For this comparison I took 6 crystals of three elements and calculated their density and mean nearest-neighbour distance with PET-OMat-S, using UPET 0.3.1. No calculation lies behind the mean atomic mass. The formula fixes it.

```
crystal	structure	density (g/cm³)	mean nearest-neighbour distance (Å)	mean atomic mass (u)
Mg3Zn2O5	I4/mmm	4.768	2.1277	28.37
Ni2BC	P2_1/m	7.135	1.8187	35.05
NdTaO4	P2/c	7.966	2.0086	64.86
SrInP	P-6m2	4.638	2.9594	77.80
GaIn2As3	Cm	5.246	2.5726	87.35
GaCuTe2	I-42d	5.717	2.6138	97.12
```

If I sort the table by density, NdTaO4 comes out on top at 7.966 g/cm³ and SrInP at the bottom at 4.638 g/cm³. I see a general tendency for the mean nearest-neighbour distance to be smaller when the density is higher. It is a tendency, not a law. GaCuTe2 and Mg3Zn2O5 break the pattern. With 5.717 g/cm³, GaCuTe2 has the higher density (against 4.768 g/cm³ for Mg3Zn2O5), while its mean nearest-neighbour distance of 2.6138 Å is larger than the 2.1277 Å of Mg3Zn2O5.